**Films with (001) faces: mean nearest-neighbour distance, density of states near the Fermi level and work function**

Here are 16 films with (001) faces. We calculated their mean nearest-neighbour distance, density of states near the Fermi level and work function with PBEsol, using GPAW.

| crystal | crystal structure | film | mean nearest-neighbour distance (Å) | DOS within 0.2 eV of the Fermi level (states/eV per atom) | work function (eV) |
|---|---|---|---|---|---|
| RhTe2(001) | Pa-3 | 6.4 Å | 2.604 | 0.88 | 4.6 |
| Pd(001) | fcc | 11.6 Å | 2.728 | 2.14 | 5.2 |
| KVSe2(001) | C2/c | 10.4 Å | 2.543 | 0.86 | 3.9 |
| BaSi(001) | – | 10 Å, Ba at the surface | 2.873 | 0.76 | 2.6 |
| BaPb(001) | Cmcm | 9.6 Å | 3.340 | 0.94 | 3.0 |
| NbGe2(001) | I4/mmm | 4.2 Å | 2.612 | 0.71 | 4.4 |
| LaC2(001) | I4/mmm | 6.5 Å | 1.691 | 0.32 | 4.1 |
| HfVGe(001) | – | 7 Å, Ge at the surface | 2.644 | 0.73 | 3.3 |
| TaSiGe(001) | C2 | 6.7 Å | 2.609 | 0.77 | 4.3 |
| AlGa3Au4(001) | – | 13 Å, Al at the surface | 2.590 | 0.34 | 4.4 |
| MoSi2(001) | I4/mmm | 11.7 Å | 2.545 | 0.36 | 4.5 |
| ZrHf2C3(001) | Immm | 4.9 Å | 2.262 | 0.53 | 3.7 |
| PtAs2(001) | C2/m | 22.1 Å | 2.513 | 0.39 | 4.7 |
| TiNbN2(001) | I4_1/amd | 8.6 Å | 2.095 | 0.46 | 2.9 |
| Ta3W2B5(001) | – | 8 Å, W at the surface | 2.054 | 0.55 | 4.3 |
| Nb2W5(001) | C2/m | 5.2 Å | 2.623 | 1.09 | 4.1 |

The mean nearest-neighbour distance runs from 1.691 Å for LaC2(001) up to 3.340 Å for BaPb(001). Now compare the mean nearest-neighbour distance with the density of states near the Fermi level. A larger mean nearest-neighbour distance mostly comes with a higher density of states near the Fermi level. Here's an exception. The mean nearest-neighbour distance of AlGa3Au4(001), 2.590 Å, is larger than the 2.054 Å of Ta3W2B5(001). Even so, the density of states near the Fermi level of AlGa3Au4(001) is lower: 0.34 states/eV per atom, where Ta3W2B5(001) has 0.55 states/eV per atom. The mean nearest-neighbour distance of AlGa3Au4(001) is 2.590 Å. For Nb2W5(001) it's 2.623 Å. Almost the same. But the density of states near the Fermi level is 0.34 states/eV per atom for one and 1.09 states/eV per atom for the other.